The table lists the bulk modulus, transverse speed of sound and elastic constant C13 of 7 crystals of space group I4_1/amd, calculated with PBE in the unnamed code.

| crystal | bulk modulus (GPa) | transverse speed of sound (km/s) | C13 (GPa) |
|---|---|---|---|
| WPbO4 | 60.5 | 1.55 | 46.14 |
| SrWO4 | 59.3 | 2.04 | 35.95 |
| SnO2 | 139.4 | 2.89 | 104.22 |
| HfSiO4 | 212.9 | 3.91 | 143.28 |
| ZrO2 | 172.5 | 2.92 | 133.87 |
| CaWO4 | 70.3 | 2.19 | 44.41 |
| TiO2 | 180.8 | 3.84 | 141.29 |

HfSiO4 has the highest transverse speed of sound in the table, at 3.91 km/s, while WPbO4 has the lowest, at 1.55 km/s. On the whole, the transverse speed of sound tends to be higher where the bulk modulus is higher. Compare WPbO4 and SrWO4: the bulk modulus is higher for WPbO4 (60.5 GPa as opposed to 59.3 GPa), yet the transverse speed of sound of WPbO4 is lower, at 1.55 km/s against 2.04 km/s. Among the 3 crystals that contain tungsten, the transverse speed of sound averages 1.93 km/s. Among the remaining crystals it averages 3.39 km/s.